This table gathers calculated values of volume per atom and density for 14 crystals that contain oxygen. The calculations used RPBE and were run in VASP. The mean atomic mass is not a calculated result but follows directly from the formula.

| crystal | structure | mean atomic mass (u) | volume per atom (Å³) | density (g/cm³) |
|---|---|---|---|---|
| SiO2 | P6_322 | 20.0 | 16.4 | 2.02 |
| BaZrO3 | cubic perovskite | 55.3 | 15.6 | 5.90 |
| PbO2 | rutile | 79.7 | 15.3 | 8.64 |
| CaO | rock salt | 28.0 | 14.7 | 3.17 |
| MnO | zinc blende | 35.5 | 14.3 | 4.11 |
| SnO2 | rutile | 50.2 | 12.9 | 6.46 |
| ZnO | wurtzite | 40.7 | 12.8 | 5.26 |
| PbTiO3 | cubic perovskite | 60.6 | 12.8 | 7.86 |
| TiO2 | I4_1/amd | 26.6 | 12.0 | 3.69 |
| SnO2 | fluorite | 50.2 | 11.6 | 7.18 |
| TiO2 | C2/m | 26.6 | 11.6 | 3.82 |
| BPO4 | I-4 | 17.6 | 11.4 | 2.58 |
| TiO2 | rutile | 26.6 | 10.9 | 4.04 |
| Fe2O3 | R-3c | 31.9 | 9.3 | 5.70 |

At the two ends of the density range sit PbO2, with 8.64 g/cm³, and SiO2, with 2.02 g/cm³. As a general tendency, the mean atomic mass is higher in crystals whose density is higher. For TiO2 (C2/m) and CaO the pattern is reversed: TiO2 (C2/m) leads in density (3.82 g/cm³ against 3.17 g/cm³), yet its mean atomic mass is lower (26.6 u against 28.0 u). The lower density of CaO compared with TiO2 (C2/m) follows from its volume per atom of 14.7 Å³ against 11.6 Å³, which outweighs its heavier atoms.